Table of maximum zone-centre phonon frequency without LO shift, Young's modulus and elastic constant C44 for crystals that contain tin

Each row is one of 14 crystals that contain tin. The columns hold maximum zone-centre phonon frequency without LO shift, Young's modulus and elastic constant C44. The values come from LDA calculations run in SIESTA.

| crystal | structure | max. phonon at Γ, no LO shift (cm⁻¹) | Young's modulus (GPa) | C44 (GPa) |
|---|---|---|---|---|
| TiSnCl6 | Fm-3m | 354.40 | 28.1 | 1 |
| TiSnH6 | Fm-3m | 1673.88 | 38.3 | 1 |
| ScGe4Sn3 | Pm-3m | 213.27 | 41.5 | 5 |
| SiSnC2 | P-6m2 | 923.24 | 99.8 | 7 |
| SnBi | rock salt | 83.46 | 63.2 | 12 |
| GeSnPb2 | P-4m2 | 181.04 | 45.0 | 22 |
| SiSn | P-3m1 | 393.94 | 57.6 | 24 |
| SiSn6O8 | F-43m | 835.87 | 55.0 | 29 |
| ZnCdSn2O4 | P4/mmm | 289.84 | 112.9 | 36 |
| Cd2Sn2Se3S | R3m | 215.06 | 73.3 | 37 |
| GeSn | zinc blende | 238.31 | 82.2 | 41 |
| ZnSnO3 | R32 | 648.04 | 169.2 | 60 |
| Si7Sn | P-43m | 485.51 | 133.3 | 65 |
| SnO2 | P4_2/mnm | 753.75 | 199.0 | 84 |

The 4 crystals that contain oxygen have a mean elastic constant C44 of 52 GPa. The others have a mean of 22 GPa. A higher Young's modulus tends to go with a higher elastic constant C44. Compare SiSnC2 with SiSn6O8. The Young's modulus of SiSnC2, 99.8 GPa, is higher than the 55.0 GPa of SiSn6O8. The elastic constant C44 of SiSnC2, 7 GPa, is lower than the 29 GPa of SiSn6O8. This goes against the tendency.